Films that contain germanium compared by band gap and ionisation energy

The table lists the band gap and ionisation energy of 7 films that contain germanium, calculated with rev-vdW-DF2 in VASP. We use crystal structures that PBEsol relaxed beforehand.

```
crystal	crystal structure	film	band gap (eV)	ionisation energy (eV)
Ge3TeSeS(010)	Cm	7.9 Å	0.7	4.995
Ge2SnPb(100)	Pmn2_1	4.4 Å	0.2	4.548
Si2GeC(11-20)	P3m1	7.0 Å	0.3	4.883
Si2GeN4(010)	P2_1/m	4.4 Å	0.7	6.107
Ge4Sn2Te3Se3(010)	Cm	12.5 Å	0.4	4.734
Si3Ge(11-20)	R3m	7.8 Å, H-capped	1.2	4.848
SnGeSiC(11-20)	P3m1	7.4 Å	0.3	4.721
```

Crystals with a larger band gap mostly have a higher ionisation energy as well. Ge4Sn2Te3Se3(010) runs against this tendency: its band gap is larger than that of Si2GeC(11-20) (0.4 eV against 0.3 eV), yet its ionisation energy is lower (4.734 eV against 4.883 eV).

The smallest band gap belongs to Ge2SnPb(100) (0.2 eV), the largest band gap to Si3Ge(11-20) (1.2 eV). Splitting the table, we find a mean band gap of 0.3 eV for the 3 crystals that contain tin and of 0.7 eV for all others.